Here are 9 lanthanum vacancies. We calculated their defect formation energy, maximum shift of a host atom and outward shift of the neighbours with MACE-MPA-0, using MACE 0.3.16.

```
crystal  crystal structure                                                                   defect  defect formation energy (eV)  max. shift of a host atom (Å)  mean outward shift of neighbours (Å)
La3AlO               Pm-3m                                             La vacancy, cell of 39 atoms                         1.213                          0.255                                  0.06
La                     fcc                                             La vacancy, cell of 35 atoms                         1.379                          0.024                                  0.00
La2O3                 C2/m  La vacancy, −2.4% biaxial strain in the (10-10) plane, cell of 29 atoms                         1.750                          0.900                                  0.35
LaMnSi              P4/nmm                                             La vacancy, cell of 23 atoms                         2.384                          0.333                                  0.01
LaSi2             I4_1/amd                                             La vacancy, cell of 29 atoms                         3.728                          0.036                                  0.01
La2Se2S              P-6m2                               La vacancy (3-fold site), cell of 34 atoms                         5.221                          0.431                                 -0.26
LaCrAsS             P4/nmm                                             La vacancy, cell of 31 atoms                         5.563                          0.112                                 -0.07
LaCuSeO             P4/nmm                                             La vacancy, cell of 31 atoms                         7.810                          0.252                                  0.25
La2SeO2              P-3m1                                             La vacancy, cell of 29 atoms                         8.955                          0.428                                  0.42
```

In this set of crystals, the defect formation energy and the outward shift of the neighbours don't show a clear connection. Which crystal has the highest defect formation energy? That's the La vacancy in La2SeO2, at 8.955 eV. The lowest belongs to the La vacancy in La3AlO, at 1.213 eV. The defects are neutral. Their energies are for atoms exchanged with the pure elements.